### Calculated band gaps for crystals of space group P31m

For this comparison I took 10 crystals of space group P31m and calculated their band gaps with PBE, using Quantum ESPRESSO. All structures were first relaxed with PBEsol, and the calculations start from those. The mean atomic mass is not a result of the calculations. I read it off the formula.

<table>
<tr><th>crystal</th><th>band gap (eV)</th><th>mean atomic mass (u)</th></tr>
<tr><td>TaWCN</td><td>0.000</td><td>97.7</td></tr>
<tr><td>TaNbCN</td><td>0.000</td><td>75.0</td></tr>
<tr><td>TaVCN</td><td>0.000</td><td>64.5</td></tr>
<tr><td>ScGa3In2N6</td><td>1.537</td><td>47.3</td></tr>
<tr><td>Al2GaIn3N6</td><td>0.798</td><td>46.0</td></tr>
<tr><td>MgZn5S6</td><td>2.432</td><td>45.3</td></tr>
<tr><td>YSc3Ga3In2N9</td><td>1.880</td><td>43.8</td></tr>
<tr><td>ZrTa2Si9C12</td><td>0.000</td><td>35.4</td></tr>
<tr><td>ScIn2B3N6</td><td>1.661</td><td>32.6</td></tr>
<tr><td>Mg5ZnS6</td><td>3.248</td><td>31.6</td></tr>
</table>

The mean atomic mass and the band gap largely move against each other: the higher the one, the smaller the other, as a rule. The rule does not hold for ScGa3In2N6 compared with ZrTa2Si9C12. Its mean atomic mass is higher (47.3 u versus 35.4 u), but its band gap is larger (1.537 eV versus 0.000 eV). On average, the band gap is 0.000 eV for the 4 crystals that contain tantalum and 1.926 eV for the rest.